This table holds 11 crystals of space group P3m1. Each row gives the elastic constant C11, shear modulus and formation energy, calculated with r2SCAN+D3(BJ)-ATM in the unnamed plane-wave code.

```
crystal      C11 (GPa)  shear modulus (GPa)  formation energy (eV/atom)
GaBPN           373.12                  129                     −0.5273
AlBPN           395.46                  127                     −0.8943
InBPN           259.35                   80                     −0.2632
ScInN2          234.19                   50                     −1.0338
Al3AsP2         163.12                   49                     −0.6844
Ga2SbAs         117.95                   38                     −0.2781
Al2InSbP2       127.01                   37                     −0.4138
GeSeS           148.87                   23                     −0.2371
SnSeS           120.75                   20                     −0.4997
Ga3InTe2Se2      77.86                   16                     −0.4943
In2SeS           74.84                   15                     −0.7045
```

GaBPN has the highest shear modulus in the table, at 129 GPa. In2SeS has the lowest, at 15 GPa. As a rule, a higher elastic constant C11 comes with a higher shear modulus. The rule is a tendency, not a law. An exception is GeSeS against Ga2SbAs. Its elastic constant C11 is higher (148.87 GPa against 117.95 GPa), yet its shear modulus is lower (23 GPa against 38 GPa).